### Survey of density, minimum direct gap and effective electron mass in crystals that contain germanium

Using GPAW 26.7.0 with r2SCAN, we computed the density, minimum direct gap and effective electron mass for a set of 9 crystals that contain germanium, listed in the table that follows.

| crystal | density (g/cm³) | minimum direct gap (eV) | electron mass (mₑ) |
|---|---|---|---|
| GeO2 (rutile) | 6.2 | 2.323 | 0.253 |
| MgGe2TeO6 (Fm-3m) | 5.6 | 2.499 | 0.339 |
| TiGeO4 (Cmmm) | 5.1 | 1.682 | 0.613 |
| ZrTiGe2O6 (I4mm) | 4.7 | 2.969 | 0.433 |
| CsGeI2Br (Pmmm) | 4.5 | 2.013 | 0.203 |
| Sc2GeSnO7 (Cm) | 4.4 | 4.403 | 0.521 |
| MgGeN2 (P3m1) | 4.3 | 0.590 | 0.161 |
| Sc2SiGeO7 (Cm) | 3.8 | 5.183 | 2.177 |
| Mg2Ge (antifluorite) | 3.1 | 1.660 | 0.242 |

As a rule, though not without exceptions, a crystal with a larger effective electron mass in this table also has a larger minimum direct gap. Not every crystal fits, though. TiGeO4 has an effective electron mass of 0.613 mₑ against 0.339 mₑ for MgGe2TeO6, but its minimum direct gap, at 1.682 eV, is smaller than the 2.499 eV of MgGe2TeO6.